The data set covers 11 crystals that contain osmium. Their minimum optical phonon frequency and entropy at 298 K are computed values, from PET-OMAD-S calculations run in UPET 0.3.1.

```
crystal  structure  min. optical phonon at Γ (cm⁻¹)  entropy at 298 K (J/(K·mol of atoms))
ZrOs2     P6_3/mmc                               55                                   37.4
ScOs2     P6_3/mmc                               73                                   34.9
Nb3Os        Pm-3n                              124                                   33.6
OsAs2         Pnnm                              116                                   29.5
OsSe2         Pa-3                              112                                   29.4
OsSi         P2_13                              106                                   26.2
OsAsS       P2_1/c                              123                                   24.5
Al2Os       I4/mmm                              243                                   23.7
OsS2          Pnnm                              130                                   21.5
OsS2          Pa-3                              135                                   21.3
OsO2        rutile                              155                                   17.6
```

The values of minimum optical phonon frequency span from 55 cm⁻¹ (ZrOs2) up to 243 cm⁻¹ (Al2Os). Crystals with a higher minimum optical phonon frequency generally have a lower entropy at 298 K, although the pattern is not without exceptions. Nb3Os and OsSi go against this tendency. The minimum optical phonon frequency of Nb3Os is higher (124 cm⁻¹ compared with 106 cm⁻¹), but its entropy at 298 K, at 33.6 J/(K·mol of atoms), is higher than the 26.2 J/(K·mol of atoms) of OsSi. Nb3Os (124 cm⁻¹) and OsAsS (123 cm⁻¹) are almost matched in minimum optical phonon frequency, yet their entropy at 298 K differs noticeably, at 33.6 J/(K·mol of atoms) and 24.5 J/(K·mol of atoms) respectively.